This table holds calculated minimum direct gaps for 15 crystals of four elements. The method is HSEsol, and the program is VASP. Structure relaxation was done separately, with PBE. Mean atomic mass comes straight from the formula, not from the calculations.

```
crystal      structure  mean atomic mass (u)  minimum direct gap (eV)
Zn3Cd2TeSe4       Imm2                    86                      1.3
La2AlGaO6          R-3                    47                      6.0
Sr2TaBiO6         I4/m                    66                      3.7
HgSnPb4Te6       P-3m1                   159                      0.9
ScAlGaN3          Imm2                    31                      3.3
Li4SiGeTe6          Cm                    75                      1.7
LuTaPb2O6           R3                    87                      2.6
Sr2HfSi2O8        P4bm                    41                      5.2
HfTiPb2O6         P4mm                    74                      3.4
ZrTiSn2O6          R3m                    47                      3.4
Zn2Hg2SeS3        P3m1                    88                      0.6
MgSc6HfO12          C2                    33                      5.4
Na4NbSbAs4        I222                    61                      1.8
Al3As2PO12          C2                    25                      6.0
Zn6Te2SeS3        P31m                    69                      1.5
```

Of the crystals here, 8 contain oxygen. The minimum direct gap averages 4.5 eV among them and 1.6 eV among the rest. Crystals with a larger minimum direct gap mostly have a lower mean atomic mass. ScAlGaN3 and La2AlGaO6 are one counterexample. The minimum direct gap of La2AlGaO6 (6.0 eV) is larger than that of ScAlGaN3 (3.3 eV), but the mean atomic mass of La2AlGaO6 (47 u) is higher than that of ScAlGaN3 (31 u). Not all of these crystals are necessarily makeable, and the calculations do not show which are. Some exist only on paper.